## Results for zinc-doped crystals: maximum gap near the Fermi level and change in volume per atom

Below are 12 zinc-doped crystals with their maximum gap near the Fermi level and change in volume per atom. All values were calculated with rev-vdW-DF2 using VASP 6.6.1.

```
crystal      crystal structure                                                              defect  max. gap near the Fermi level (eV)  change in volume (%)
GeBi4Se7                 P-3m1                                          Zn-doped, cell of 36 atoms                               0.384                 -1.86
CdCl2                     R-3m                                          Zn-doped, cell of 36 atoms                               3.290                 -1.24
Ge2Sb2Te5                P-3m1                                          Zn-doped, cell of 36 atoms                               0.474                 -1.64
BN                       P-6m2  Zn-doped, +1% biaxial strain in the (0001) plane, cell of 36 atoms                               2.822                  1.13
BiSbTe2Se                  R3m                                          Zn-doped, cell of 35 atoms                               0.302                 -0.91
SbI3                       R-3                                          Zn-doped, cell of 32 atoms                               1.991                 -2.79
WS2                   P6_3/mmc                                          Zn-doped, cell of 24 atoms                               0.360                  1.27
CrInCl2O2                 Pmm2                                          Zn-doped, cell of 24 atoms                               1.067                  0.60
MnPS3                     C2/m                                          Zn-doped, cell of 30 atoms                               0.850                 -0.02
YGe2SbTe5                 P3m1                                          Zn-doped, cell of 36 atoms                               0.760                 -0.48
GeBi2Sb2Te7               P3m1                                          Zn-doped, cell of 36 atoms                               0.449                 -0.82
SnBiSbTe4                  R3m                                          Zn-doped, cell of 28 atoms                               0.404                 -1.76
```

Knowing the maximum gap near the Fermi level of a crystal here doesn't tell you much about its change in volume per atom. At 1.27 %, the change in volume per atom of Zn-doped WS2 is the largest change in volume per atom here. The smallest change in volume per atom is that of Zn-doped SbI3, at -2.79 %.